Calculated elastic constant C12, mean nearest-neighbour distance and elastic constant C44 for a set of crystals of three elements

Below are PET-OMat-S values of elastic constant C12, mean nearest-neighbour distance and elastic constant C44 for 16 crystals of three elements, obtained with UPET.

| crystal | structure | C12 (GPa) | mean nearest-neighbour distance (Å) | C44 (GPa) |
|---|---|---|---|---|
| CaZn3Ga | I4mm | 38 | 2.6778 | 22 |
| Ti2CoPt | P4/mmm | 187 | 2.6564 | 34 |
| Co3Ge2S2 | R-3m | 68 | 2.2697 | 71 |
| CaAuSb | P6_3mc | 64 | 2.9030 | 26 |
| Ga4InAs5 | R3m | 33 | 2.5051 | 29 |
| Nb5CN4 | R-3m | 184 | 2.2130 | 140 |
| TiNbH4 | R-3m | 122 | 1.9284 | 29 |
| K3NaHg8 | P3m1 | 9 | 3.3304 | 5 |
| Al2CoAu | Heusler | 143 | 2.6335 | 62 |
| In7AsP6 | R3m | 37 | 2.5854 | 26 |
| Mn2NiAu | P4/mmm | 118 | 2.5991 | 78 |
| Ni2SbAs | P-6m2 | 89 | 2.5030 | 41 |
| TlMo6Te8 | R-3 | 26 | 2.7546 | 22 |
| Pt6Si2Ge | P-62m | 220 | 2.4495 | 66 |
| ScHfMn4 | F-43m | 110 | 2.5968 | 12 |
| ZrRu3C | Pm-3m | 136 | 2.2146 | 159 |

Extremes of elastic constant C44: ZrRu3C at 159 GPa and K3NaHg8 at 5 GPa. A higher elastic constant C12 tends to go with a higher elastic constant C44. ScHfMn4 and Ga4InAs5 run against this trend. The elastic constant C12 of ScHfMn4 is higher (110 GPa against 33 GPa), but its elastic constant C44 is lower (12 GPa against 29 GPa). Despite similar elastic constants C12, 187 GPa and 184 GPa, the elastic constant C44 of Ti2CoPt (34 GPa) differs clearly from that of Nb5CN4 (140 GPa).